**The volume per atom and Young's modulus of crystals of space group P-6m2**

This table collects calculated values of volume per atom and Young's modulus for 14 crystals of space group P-6m2. The calculations used PET-OMat-S as implemented in UPET.

| crystal | volume per atom (Å³) | Young's modulus (GPa) |
|---|---|---|
| Ti4Ta2CrAlC4 | 12.8 | 287.86 |
| TiGa2Ag | 16.8 | 131.49 |
| ScCdSi | 19.4 | 64.59 |
| CrMoB4 | 8.5 | 532.84 |
| Ti4AlGeC2 | 13.7 | 261.52 |
| Si3GePb2 | 27.8 | 54.07 |
| W5Mo2N7 | 10.3 | 355.43 |
| CoCuAg2 | 14.7 | 98.63 |
| HfTi3AlN3 | 12.1 | 312.38 |
| ScTaInC | 16.9 | 180.85 |
| Zr5HfN6 | 12.1 | 346.50 |
| CoCu6Pt | 12.3 | 133.53 |
| CoNi4Cu5 | 11.2 | 188.03 |
| WP2 | 16.8 | 161.15 |

The volume per atom ranges from 8.5 Å³ for CrMoB4 to 27.8 Å³ for Si3GePb2. Where the volume per atom is larger, the Young's modulus is usually lower. The tendency does not hold for ScTaInC and CoCuAg2. Although the volume per atom is larger for ScTaInC, at 16.9 Å³ compared with 14.7 Å³, its Young's modulus of 180.85 GPa is higher than the 98.63 GPa of CoCuAg2.